Crystals of three elements: maximum zone-centre phonon frequency without LO shift, minimum optical phonon frequency and volume per atom

Below are the maximum zone-centre phonon frequency without LO shift, minimum optical phonon frequency and volume per atom of 17 crystals of three elements. All values were calculated with PBE, using VASP.

```
crystal,"max. phonon at Γ, no LO shift (cm⁻¹)",min. optical phonon at Γ (cm⁻¹),volume per atom (Å³)
Cs2PdI6 (I4/mmm),200.3,-30.78,44.258
CsCaBr3 (cubic perovskite),182.2,30.78,38.426
Cd4Te3Se (P-43m),152.9,37.32,34.573
In5Sb3As2 (I-4m2),194.6,36.83,33.695
NaCuI2 (P4/mmm),178.7,-79.59,28.418
MgZnSe2 (Pmc2_1),280.6,49.15,25.288
LiSbSe2 (Cm),219.4,36.15,24.535
Mg2GaTl (F-43m),181.7,74.81,23.437
Al4As3P (R3m),423.7,60.98,22.845
Ag2AuSn (P3m1),145.1,31.80,20.116
SrCN2 (R-3m),2021.7,188.98,17.588
PdIrGe (P4/nmm),270.8,33.77,16.069
CdSeO4 (Cmcm),868.3,56.07,15.254
PbZrO3 (P4mm),535.7,-51.37,14.974
Ir2SiGe (P2_1),305.8,91.36,14.251
BAsO4 (I-4),924.9,198.12,12.054
ZnBe3O4 (Amm2),885.4,109.70,8.645
```

In most cases, a crystal whose volume per atom is larger has a lower maximum zone-centre phonon frequency without LO shift. Compare Cs2PdI6 with Ag2AuSn: the volume per atom is 44.258 Å³ and 20.116 Å³, so Cs2PdI6 has the larger volume per atom. The maximum zone-centre phonon frequency without LO shift of Cs2PdI6 (200.3 cm⁻¹) is nevertheless higher than that of Ag2AuSn (145.1 cm⁻¹). The same deviation also occurs for SrCN2 and Ir2SiGe. With 17.588 Å³, SrCN2 has the larger volume per atom of the two (Ir2SiGe: 14.251 Å³), yet its maximum zone-centre phonon frequency without LO shift of 2021.7 cm⁻¹ is higher than the 305.8 cm⁻¹ of Ir2SiGe. In the table, Cs2PdI6 has the largest volume per atom, at 44.258 Å³, and ZnBe3O4 has the smallest volume per atom, at 8.645 Å³. Of the crystals in the table, 4 contain oxygen. Their mean volume per atom is 12.732 Å³, against 26.423 Å³ for the remaining ones. Convention: a minus sign on a phonon frequency marks it as imaginary. Any such value means that the structure, as given, is not stable.